The table below holds the shear modulus and mean nearest-neighbour distance of 9 crystals of four elements, obtained from MACE-MPA-0 calculations performed in MACE. Unlike the other columns, the mean atomic mass comes directly from the formula, not from the calculations.

\begin{tabular}{lrrr}
\hline
crystal & shear modulus (GPa) & mean nearest-neighbour distance (Å) & mean atomic mass (u) \\
\hline
AlInAg2Se4 (Aem2) & 11.8 & 2.491 & 84 \\
GaAuGeTe4 (I-4) & 13.3 & 2.676 & 121 \\
Sr2Hf2SiCl5 (Immm) & 16.0 & 2.693 & 74 \\
CoPtRuSi6 (I4mm) & 24.8 & 2.382 & 58 \\
Co3Ni3Si2Ge (Pm) & 59.8 & 2.293 & 54 \\
ScAl4InN6 (Cm) & 75.9 & 1.944 & 29 \\
LaAl2GaO6 (R3) & 80.0 & 1.975 & 36 \\
Ta2Nb4C3N3 (Pc) & 111.8 & 2.241 & 68 \\
Ti2Nb2C3N (I4/mmm) & 184.9 & 2.181 & 41 \\
\hline
\end{tabular}

In most cases, the shear modulus is lower where the mean nearest-neighbour distance is larger. Sr2Hf2SiCl5 departs from this trend: its mean nearest-neighbour distance of 2.693 Å exceeds the 2.491 Å of AlInAg2Se4, yet its shear modulus of 16.0 GPa is higher than the 11.8 GPa of AlInAg2Se4. A further exception is Ta2Nb4C3N3: its mean nearest-neighbour distance is larger than that of ScAl4InN6 (2.241 Å against 1.944 Å), yet its shear modulus is higher (111.8 GPa against 75.9 GPa). The highest shear modulus belongs to Ti2Nb2C3N (184.9 GPa), the lowest to AlInAg2Se4 (11.8 GPa).